**Films that contain strontium, calculated ionisation energy, mean nearest-neighbour distance and minimum direct gap**

This page collects calculated ionisation energy, mean nearest-neighbour distance and minimum direct gap for 13 films that contain strontium. The calculations were carried out in the unnamed plane-wave code at the HSE06 level.

\begin{tabular}{lrrrrr}
\hline
crystal & crystal structure & film & ionisation energy (eV) & mean nearest-neighbour distance (Å) & minimum direct gap (eV) \\
\hline
Sr2MgSb2(100) & Cmc2\_1 & 7.1 Å & 4.026 & 2.986 & 0.76 \\
SrAgBiSe3(010) & P2\_1/m & 6.3 Å & 5.176 & 2.712 & 1.64 \\
SrMg2As2(11-20) & P-3m1 & 4.4 Å & 4.695 & 2.679 & 2.02 \\
Sr3SiO(100) & Pnma & 14.1 Å & 1.911 & 2.639 & 0.42 \\
Sr2NF(001) & Fd-3m & 10.6 Å & 2.911 & 2.545 & 1.64 \\
SrAlGaS4(100) & P4/nbm & 11.0 Å & 7.124 & 2.380 & 4.00 \\
SrS3(010) & Aea2 & 16.1 Å & 5.566 & 2.298 & 2.27 \\
SrCu2SiS4(100) & I-42m & 6.1 Å & 5.714 & 2.293 & 2.55 \\
Sr2TiO4(100) & I4/mmm & 3.9 Å & 5.024 & 2.037 & 4.12 \\
SrZnO2(010) & Pnma & 8.3 Å & 5.004 & 2.024 & 2.95 \\
SrW2O6(010) & C2/m & 4.4 Å & 7.098 & 1.877 & 4.04 \\
SrO2(100) & Cmcm & 10.3 Å & 5.038 & 1.803 & 4.00 \\
SrN6(010) & Fddd & 8.6 Å & 6.269 & 1.372 & 4.90 \\
\hline
\end{tabular}

Mean nearest-neighbour distance and minimum direct gap tend to run in opposite directions: where the mean nearest-neighbour distance is larger, the minimum direct gap is mostly smaller. An exception is found for Sr2TiO4(100) and SrO2(100): the mean nearest-neighbour distance of Sr2TiO4(100) is larger (2.037 Å against 1.803 Å), yet its minimum direct gap is larger (4.12 eV against 4.00 eV). Among the listed crystals, the minimum direct gap is largest for SrN6(010), at 4.90 eV, and smallest for Sr3SiO(100), at 0.42 eV.